Calculations with PBEsol, carried out in VASP 6.6.1, provided the Fermi velocity and lattice parameter c of the 10 crystals of space group Pmmn given in the table.

| crystal | mean Fermi velocity (×10⁵ m/s) | c (Å) |
|---|---|---|
| CoPd | 2.932 | 5.4251 |
| AgPd | 4.215 | 4.8110 |
| AgSn | 9.531 | 6.7359 |
| NaCd | 9.394 | 5.9551 |
| NiCu | 2.297 | 4.2936 |
| NaIn | 8.009 | 5.9441 |
| FeNi | 2.840 | 5.0665 |
| CoSi | 2.619 | 4.7423 |
| NiSi | 5.912 | 4.6770 |
| NaMg | 8.307 | 6.2074 |

The lattice parameters c and Fermi velocities in the table are broadly correlated: crystals with a larger lattice parameter c mostly show a higher Fermi velocity. One deviation from the trend is found when FeNi is compared with NiSi: with a larger lattice parameter c (5.0665 Å against 4.6770 Å), FeNi nevertheless has a Fermi velocity that is lower (2.840 ×10⁵ m/s against 5.912 ×10⁵ m/s). The mean Fermi velocity amounts to 8.570 ×10⁵ m/s for the 3 crystals that contain sodium and to 4.335 ×10⁵ m/s for all other crystals in the table. The highest Fermi velocity in the table is found for AgSn, at 9.531 ×10⁵ m/s, and the lowest for NiCu, at 2.297 ×10⁵ m/s.